Defect formation energy, outward shift of the neighbours and maximum shift of a host atom for a set of point defects in crystals that contain ruthenium

We have now completed r2SCAN calculations in the unnamed code for 17 point defects in crystals that contain ruthenium, and the table below gives the resulting defect formation energy, outward shift of the neighbours and maximum shift of a host atom for each of them.

```
crystal     crystal structure                                      defect  defect formation energy (eV)  mean outward shift of neighbours (Å)  max. shift of a host atom (Å)
RuWSi                   P-62m  Si vacancy (9-fold site), cell of 26 atoms                         2.893                                  -0.1                          0.393
V15Ru                   Pm-3m   V vacancy (site 3 of 4), cell of 31 atoms                         2.821                                  -0.1                          0.136
RuB2                     Pmmn          B-on-Ru antisite, cell of 24 atoms                         4.899                                  -0.1                          0.123
Ta4Ru3W                I4/mmm                 W vacancy, cell of 31 atoms                         1.717                                  -0.1                          0.072
NiRuSiGe                 P2_1         Si-on-Ge antisite, cell of 32 atoms                        -0.705                                   0.0                          0.077
BaCuRuAs2               I-4m2         Ru-on-Cu antisite, cell of 25 atoms                        -1.010                                   0.0                          0.048
Ru3Mo                P6_3/mmc                Ru vacancy, cell of 23 atoms                         2.625                                   0.0                          0.050
Ni3RuSi8                Pm-3m                Si vacancy, cell of 23 atoms                         1.748                                   0.0                          0.053
Al4Co2CuRu             I4/mmm                Ru vacancy, cell of 31 atoms                         1.558                                   0.0                          0.034
Al2NiRu                P4/mmm                Ni vacancy, cell of 31 atoms                         1.431                                   0.0                          0.052
Ti5Ru4W                P4/mmm          Ti-on-W antisite, cell of 40 atoms                        -0.180                                   0.0                          0.028
TiVRuC                  P-3m1                Ti vacancy, cell of 31 atoms                         5.046                                   0.0                          0.129
NiRuSi2                  P2_1         Si-on-Ni antisite, cell of 32 atoms                         3.095                                   0.0                          0.217
NiPd2RuGe2              P-4m2         Ru-on-Ni antisite, cell of 24 atoms                         1.307                                   0.1                          0.126
RuAs2                    Pnnm         As-on-Ru antisite, cell of 24 atoms                         5.062                                   0.1                          0.164
TaRuSb           half-Heusler         Sb-on-Ru antisite, cell of 24 atoms                         8.246                                   0.2                          0.186
RuBi6O12                  R-3                Bi vacancy, cell of 37 atoms                         4.745                                   0.2                          0.614
```

The largest maximum shift of a host atom in the table belongs to the Bi vacancy in RuBi6O12 (0.614 Å), and the smallest to the Ti-on-W antisite in Ti5Ru4W (0.028 Å). As the defect formation energy becomes higher, the maximum shift of a host atom generally becomes larger as well, though a few crystals may depart from this pattern. Against this trend, the Ru vacancy in Ru3Mo combines a higher defect formation energy than the Ru-on-Ni antisite in NiPd2RuGe2 (2.625 eV versus 1.307 eV) with a maximum shift of a host atom that is smaller (0.050 Å versus 0.126 Å).

The defect energies are for neutral defects, taking the pure elements as the reservoir for the atoms that are added or removed.